## Crystals that contain arsenic: mean nearest-neighbour distances

Listed below are 16 crystals that contain arsenic together with their mean nearest-neighbour distances. These values were obtained from calculations with PBE+D3(BJ) performed in Quantum ESPRESSO. The mean atomic mass required no calculation of the crystal and was obtained from the formula alone.

| crystal | mean atomic mass (u) | mean nearest-neighbour distance (Å) |
|---|---|---|
| LaAsI6 (R3) | 122 | 2.92 |
| AsI3 (R-3) | 114 | 2.83 |
| Sr4As2O (I4/mmm) | 74 | 2.72 |
| Cd2AsPTe6 (Cm) | 110 | 2.59 |
| Al4SbAs3 (R3m) | 57 | 2.48 |
| GaAs (wurtzite) | 72 | 2.46 |
| GaAlAs2 (P-4m2) | 62 | 2.46 |
| AlInAsP (Pmm2) | 62 | 2.45 |
| AlB3As4 (Pmm2) | 45 | 2.01 |
| AlGa2B3As3N3 (P-62m) | 39 | 1.88 |
| Al2GaB3As3N3 (P-62m) | 35 | 1.88 |
| AlGaB2As2N2 (Pmm2) | 37 | 1.88 |
| Al3B3As2N4 (P3m1) | 27 | 1.86 |
| Al2B2AsPN2 (Pmm2) | 26 | 1.84 |
| As2O3 (P2_1/c) | 40 | 1.83 |
| Al2B2AsN3 (R3m) | 24 | 1.74 |

In most cases, a larger mean nearest-neighbour distance was accompanied by a higher mean atomic mass. An exception to this tendency was Al2GaB3As3N3: its mean nearest-neighbour distance was larger than that of As2O3 (1.88 Å against 1.83 Å), yet its mean atomic mass was lower (35 u against 40 u). The mean nearest-neighbour distance ranged from 1.74 Å for Al2B2AsN3 to 2.92 Å for LaAsI6.